# Calculated density of states near the Fermi level and volume per atom of crystals that contain titanium

The following density of states near the Fermi level and volume per atom of 17 crystals that contain titanium come from calculations I ran in CP2K 2026.2 with rev-vdW-DF2.

| crystal | structure | DOS within 0.2 eV of the Fermi level (states/eV per atom) | volume per atom (Å³) |
|---|---|---|---|
| TiTaCN | R3m | 0.335 | 10.3 |
| ZrTi2N3 | P-3m1 | 0.367 | 10.4 |
| Hf3TiN4 | P4/mmm | 0.357 | 11.1 |
| ZrTiC2 | P4/mmm | 0.156 | 11.7 |
| TiNbPb2O6 | P4/mmm | 0.242 | 13.2 |
| Ti2GeC | P6_3/mmc | 0.413 | 13.4 |
| TiTaC2 | R3m | 0.352 | 13.5 |
| TiTaSi4 | F222 | 0.268 | 14.5 |
| TiCu2AgW | I4mm | 0.887 | 14.6 |
| TiTaCu2Ag | I4mm | 1.001 | 15.1 |
| HfTiMo2Si4 | Pmm2 | 0.531 | 15.7 |
| TiTaSi | P-62m | 0.894 | 15.7 |
| ZrTi2Si2Ge | Cmmm | 0.551 | 16.4 |
| ZrTiSi | P-62m | 0.709 | 17.5 |
| TiTa | R-3m | 1.510 | 17.8 |
| TiGeSb | P4/nmm | 0.465 | 19.5 |
| TiMoTe2S2 | P3m1 | 0.418 | 22.6 |

TiMoTe2S2 has the largest volume per atom in the table, at 22.6 Å³, and TiTaCN the smallest, at 10.3 Å³. On the whole, the volume per atom rises with the density of states near the Fermi level, though not for every pair. The tendency does not hold for TiTaCu2Ag and TiMoTe2S2. Although TiTaCu2Ag has the higher density of states near the Fermi level, 1.001 states/eV per atom compared with 0.418 states/eV per atom, its volume per atom of 15.1 Å³ is smaller than the 22.6 Å³ of TiMoTe2S2. There is a further exception in my results. For TiTaSi I obtain a density of states near the Fermi level of 0.894 states/eV per atom and a volume per atom of 15.7 Å³, whereas for TiGeSb the values are 0.465 states/eV per atom and 19.5 Å³. So TiTaSi has the higher density of states near the Fermi level, yet its volume per atom is smaller than that of TiGeSb. Although the density of states near the Fermi level of Ti2GeC (0.413 states/eV per atom) is close to that of TiMoTe2S2 (0.418 states/eV per atom), their values of volume per atom, 13.4 Å³ and 22.6 Å³, are well separated. The 3 crystals that contain nitrogen have a mean volume per atom of 10.6 Å³, against 15.8 Å³ for the others.